## Crystals of two elements, birefringence, minimum direct gap, refractive index and Young's modulus

The table lists the birefringence, minimum direct gap, refractive index and Young's modulus of 6 crystals of two elements, calculated with PBEsol in VASP.

```
crystal  structure  birefringence, extraordinary less ordinary index  minimum direct gap (eV)  long-wavelength refractive index  Young's modulus (GPa)
BeSe     NiAs type                                            0.1812                     2.39                               3.4                   83.7
CsCl      P6_3/mmc                                            0.0461                     4.57                               1.5                    7.3
AlH3          R-3c                                            0.0444                     2.54                               2.2                  101.3
SrO       P6_3/mmc                                            0.0159                     2.56                               1.9                   69.8
NaH      rock salt                                            0.0000                     4.51                               1.8                   47.8
RbI      CsCl type                                            0.0000                     3.67                               1.8                   19.7
```

A higher refractive index generally goes with a higher Young's modulus. An exception: BeSe, with a higher refractive index than AlH3 (3.4 against 2.2), has a Young's modulus of 83.7 GPa, which is lower than the 101.3 GPa of AlH3. The Young's modulus ranges from 7.3 GPa for CsCl to 101.3 GPa for AlH3.